Minimum optical phonon frequency and degree of spin polarisation near the Fermi level for crystals that contain nickel

The minimum optical phonon frequency and degree of spin polarisation near the Fermi level below were calculated for 8 crystals that contain nickel with PBEsol, using VASP.

```
crystal,structure,min. optical phonon at Γ (cm⁻¹),degree of spin polarisation (%)
VNiP,half-Heusler,264,57.25
CoNi2Cu,F-43m,206,67.78
CoNiO2,R-3m,189,99.15
Co2NiPt,P4mm,145,74.98
FeCoNi2,P4mm,134,62.10
InNi3,Cu3Au type,133,43.79
MnFeNiPd,P4mm,119,50.22
Ni5Pd,P2/m,103,78.98
```

Degree of spin polarisation near the Fermi level ranges from 43.79 % for InNi3 to 99.15 % for CoNiO2. The minimum optical phonon frequency does not follow the degree of spin polarisation near the Fermi level in any clear way. The 4 crystals that contain cobalt have a mean degree of spin polarisation near the Fermi level of 76.00 %. The others average 57.56 %.